## Computed formation energy and lattice parameter a of crystals of space group I4/mmm that contain phosphorus

This entry records formation energy and lattice parameter a of 10 crystals of space group I4/mmm that contain phosphorus. The values were calculated with PBEsol, using Quantum ESPRESSO.

\begin{tabular}{lrr}
\hline
crystal & formation energy (eV/atom) & a (Å) \\
\hline
Li2P2C & 0.044 & 4.867 \\
CsW2P2 & -0.272 & 3.759 \\
Hf4P4C & -0.489 & 4.554 \\
BaMn2P2 & -0.836 & 3.757 \\
Ca2ZnP2 & -0.841 & 4.103 \\
CsSc2P2 & -0.987 & 4.583 \\
LaPd2P2 & -1.074 & 4.161 \\
Ba2Sr2P2O & -1.606 & 4.824 \\
Li3PO4 & -2.021 & 3.812 \\
Sr2Ti2P2OF2 & -2.484 & 3.970 \\
\hline
\end{tabular}

The largest lattice parameter a was found for Li2P2C, at 4.867 Å. The smallest lattice parameter a was that of BaMn2P2, at 3.757 Å. The formation energy and the lattice parameter a did not follow each other in any clear way here.